## Work function and mean nearest-neighbour distance of films with (110) faces: calculated values

The work function and mean nearest-neighbour distance of 11 films with (110) faces have been calculated with r2SCAN, using VASP. The results are collected in the following table.

| crystal | crystal structure | film | work function (eV) | mean nearest-neighbour distance (Å) |
|---|---|---|---|---|
| Li2CdGe(110) | Heusler | 9.0 Å | 3.521 | 2.78 |
| In4Au(110) | Ccce | 8.5 Å | 4.044 | 2.83 |
| In2Au(110) | antifluorite | 6.9 Å | 4.187 | 2.83 |
| ZrAu2(110) | I4/mmm | 5.0 Å | 4.251 | 2.86 |
| WSi2(110) | I4/mmm | 11.3 Å | 4.256 | 2.53 |
| Ta2NbRu3(110) | P4/mmm | 8.6 Å | 4.603 | 2.62 |
| WMo(110) | CsCl type | 13.3 Å | 4.674 | 2.69 |
| ReMoTe2S2(110) | Imm2 | 15.0 Å | 4.677 | 2.48 |
| Si3C(110) | Imm2 | 6.5 Å | 4.715 | 1.86 |
| NiRu2Si2Ge(110) | P4/mmm | 8.4 Å | 4.833 | 2.44 |
| HfTaB2(110) | P4/mmm | 7.0 Å | 5.055 | 2.31 |

A tendency is seen for the work function to fall as the mean nearest-neighbour distance rises: a larger mean nearest-neighbour distance mostly goes with a smaller work function. This tendency is not followed by ZrAu2(110) and Li2CdGe(110). Although ZrAu2(110) has the larger mean nearest-neighbour distance (2.86 Å, compared with 2.78 Å for Li2CdGe(110)), its work function of 4.251 eV is larger than the 3.521 eV of Li2CdGe(110). WMo(110) and WSi2(110) also depart from the tendency. Although a larger mean nearest-neighbour distance is obtained for WMo(110) (2.69 Å, compared with 2.53 Å for WSi2(110)), its work function of 4.674 eV is larger than the 4.256 eV found for WSi2(110). The largest mean nearest-neighbour distance in the table is found for ZrAu2(110) (2.86 Å), the smallest for Si3C(110) (1.86 Å).